The table below lists the lattice parameter a and minimum direct gap of 7 crystals of space group P-3m1 that contain nitrogen, as calculated with TPSS in VASP 6.6.1. Of the quantities listed, only the mean atomic mass is independent of the calculations, since it is fixed by the formula.

| crystal | a (Å) | minimum direct gap (eV) | mean atomic mass (u) |
|---|---|---|---|
| Hf2GeN4 | 3.5328 | 0.594 | 69 |
| Hf2SeN2 | 3.6126 | 1.882 | 93 |
| Hf2N2O | 3.5113 | 1.990 | 80 |
| Hf2SN2 | 3.5811 | 2.013 | 83 |
| Li2SnN2 | 3.2721 | 2.159 | 32 |
| Sc2InN3 | 3.2461 | 2.168 | 41 |
| MgBe2N2 | 2.9557 | 4.958 | 14 |

- Of the crystals listed, Hf2SeN2 has the largest lattice parameter a, at 3.6126 Å, and MgBe2N2 the smallest lattice parameter a, at 2.9557 Å.
- Crystals with a higher mean atomic mass tend, on the whole, to have a larger lattice parameter a as well.
- One departure concerns Hf2N2O and Hf2GeN4. With a mean atomic mass of 80 u, Hf2N2O exceeds Hf2GeN4 (69 u), while its lattice parameter a, at 3.5113 Å, is smaller than that of Hf2GeN4, at 3.5328 Å.